Listed: 6 crystals of space group Ccc2, with their band gap, lattice parameter c and lattice parameter b from PBEsol calculations in VASP.

```
crystal   band gap (eV)  c (Å)  b (Å)
AgSn2Pb2           0.00  6.747  11.74
AuSn2Pb2           0.00  6.715  11.87
CuSn2Pb2           0.00  6.424  11.98
Li2Sn2O5           1.88  5.233  16.63
Li2Ge2O5           3.37  4.967  15.33
Li2Si2O5           5.18  4.793  14.69
```

- Of all entries, AgSn2Pb2 has the largest lattice parameter c and Li2Si2O5 the smallest: 6.747 Å and 4.793 Å.
- In most cases, the crystal with the larger band gap has the smaller lattice parameter c.
- Average lattice parameter c of the 3 crystals that contain lead: 6.629 Å. Of the others: 4.998 Å.
- Along CuSn2Pb2 6.424 Å, AgSn2Pb2 6.747 Å, AuSn2Pb2 6.715 Å, where one element is replaced by the next in its group, the lattice parameter c goes up and down.